Table of density of states near the Fermi level and Fermi velocity for crystals that contain nitrogen

Calculations with SCAN in VASP gave the density of states near the Fermi level and Fermi velocity shown below for 10 crystals that contain nitrogen. Before these calculations, all structures had been relaxed with r2SCAN. Mean atomic mass is derived from the formula, not from the calculations.

| crystal | structure | DOS within 0.2 eV of the Fermi level (states/eV per atom) | mean Fermi velocity (×10⁵ m/s) | mean atomic mass (u) |
|---|---|---|---|---|
| Pt2IN | P-4m2 | 0.378 | 2.64 | 132.8 |
| TaCrN2 | Imm2 | 0.519 | 2.74 | 65.2 |
| TiSiN2 | R-3m | 0.152 | 4.07 | 26.0 |
| ZrMoN2 | P-6m2 | 0.359 | 4.52 | 53.8 |
| TaMoN2 | Imm2 | 0.339 | 5.05 | 76.2 |
| BSbN2 | R3m | 0.221 | 5.18 | 40.1 |
| TiMoCN | R3m | 0.369 | 5.46 | 42.5 |
| TaWN2 | Imm2 | 0.334 | 5.58 | 98.2 |
| NbMoN2 | P-3m1 | 0.399 | 6.06 | 54.2 |
| HfTiCN | R3m | 0.291 | 6.76 | 63.1 |

Sorting by density of states near the Fermi level gives no clear ordering of the Fermi velocity. HfTiCN has the highest Fermi velocity in the table, 6.76 ×10⁵ m/s, and Pt2IN the lowest, 2.64 ×10⁵ m/s. The Fermi velocity increases steadily down the group in the series TaCrN2 2.74 ×10⁵ m/s, TaMoN2 5.05 ×10⁵ m/s, TaWN2 5.58 ×10⁵ m/s.